# The volume per atom and density of crystals of two elements

For 11 crystals of two elements, the volume per atom and density were calculated with HSEsol using VASP, and the results are collected in the following table. Unlike the other columns, the mean atomic mass is not calculated but follows directly from the formula.

```
crystal             volume per atom (Å³)  mean atomic mass (u)  density (g/cm³)
AlPt (CsCl type)                    14.2                111.03            12.98
CdO (rock salt)                     12.7                 64.20             8.38
HgSe (zinc blende)                  28.7                139.78             8.09
SnTe (rock salt)                    30.4                123.16             6.73
GaSb (zinc blende)                  27.9                 95.74             5.70
GaAs (zinc blende)                  22.3                 72.32             5.38
BAs (zinc blende)                   13.4                 42.87             5.32
BeTe (zinc blende)                  22.0                 68.31             5.15
ZnS (zinc blende)                   19.3                 48.72             4.19
BN (zinc blende)                     5.8                 12.41             3.57
SiC (zinc blende)                   10.2                 20.05             3.27
```

A tendency can be seen for the mean atomic mass to be higher in crystals whose density is higher. An exception to the tendency is found in CdO and GaSb, where the density is higher for CdO (8.38 g/cm³ versus 5.70 g/cm³) while the mean atomic mass of CdO is lower (64.20 u versus 95.74 u).

In the comparison of GaSb and CdO, the heavier atoms belong to GaSb, yet the lower density does too. Its atoms take up more room (27.9 Å³ against 12.7 Å³), and that accounts for the difference. With 12.98 g/cm³, AlPt shows the highest density of the set, whereas SiC, at 3.27 g/cm³, shows the lowest density. A mean density of 5.08 g/cm³ is found for the 8 crystals that have the zinc-blende structure, compared with 9.36 g/cm³ for the others.